Using VASP 6.6.1 at the PBEsol level, we obtained the band gap and formation energy of 17 crystals that contain calcium, as listed below. From the formula alone, the mean atomic mass is fixed, so it is not a computed result.

<table>
<tr><th>crystal</th><th>mean atomic mass (u)</th><th>band gap (eV)</th><th>formation energy (eV/atom)</th></tr>
<tr><td>Ca6InAg (P-6m2)</td><td>57.9</td><td>0.000</td><td>−0.14</td></tr>
<tr><td>CaPbH4 (Pmn2_1)</td><td>41.9</td><td>0.000</td><td>−0.09</td></tr>
<tr><td>CaInGe (P-62m)</td><td>75.8</td><td>0.000</td><td>−0.48</td></tr>
<tr><td>CaHgH3 (R3c)</td><td>48.7</td><td>0.000</td><td>−0.12</td></tr>
<tr><td>CaVSi (P4/nmm)</td><td>39.7</td><td>0.000</td><td>−0.37</td></tr>
<tr><td>CaHgP (P-62m)</td><td>90.5</td><td>0.000</td><td>−0.61</td></tr>
<tr><td>Ca3CrReSe7 (I4mm)</td><td>75.9</td><td>0.000</td><td>−0.80</td></tr>
<tr><td>Sr3Ca3Nb2O8 (Fmmm)</td><td>43.6</td><td>0.000</td><td>−2.38</td></tr>
<tr><td>CaCo2O4 (Pnma)</td><td>31.7</td><td>0.381</td><td>−1.73</td></tr>
<tr><td>BaCaMg4Sb4 (P2/m)</td><td>76.2</td><td>0.683</td><td>−0.74</td></tr>
<tr><td>Ca2SiSnP4 (I-4)</td><td>43.9</td><td>1.169</td><td>−0.58</td></tr>
<tr><td>Sr2CaSn3O9 (P4/mmm)</td><td>47.7</td><td>1.415</td><td>−2.27</td></tr>
<tr><td>BaCaTiO4 (I4mm)</td><td>41.3</td><td>1.771</td><td>−3.08</td></tr>
<tr><td>SrCaMg2O8 (P-1)</td><td>25.4</td><td>2.925</td><td>−1.88</td></tr>
<tr><td>Sr2CaTeO6 (C2/m)</td><td>43.9</td><td>3.381</td><td>−2.50</td></tr>
<tr><td>SrCaZr2O6 (Amm2)</td><td>40.6</td><td>3.509</td><td>−3.32</td></tr>
<tr><td>Ca2SiO4 (I4/mmm)</td><td>24.6</td><td>4.264</td><td>−3.06</td></tr>
</table>

The formation energy ranges from −3.32 eV/atom for SrCaZr2O6 to −0.09 eV/atom for CaPbH4. With few exceptions, the band gap is smaller where the formation energy is higher. One departure from this trend involves Ca2SiSnP4 and Sr3Ca3Nb2O8: although the formation energy of Ca2SiSnP4 is higher (−0.58 eV/atom versus −2.38 eV/atom), its band gap, 1.169 eV, is larger than that of Sr3Ca3Nb2O8, 0.000 eV. The formation energy hardly distinguishes BaCaTiO4 (−3.08 eV/atom) from Ca2SiO4 (−3.06 eV/atom), but the band gap does, at 1.771 eV and 4.264 eV.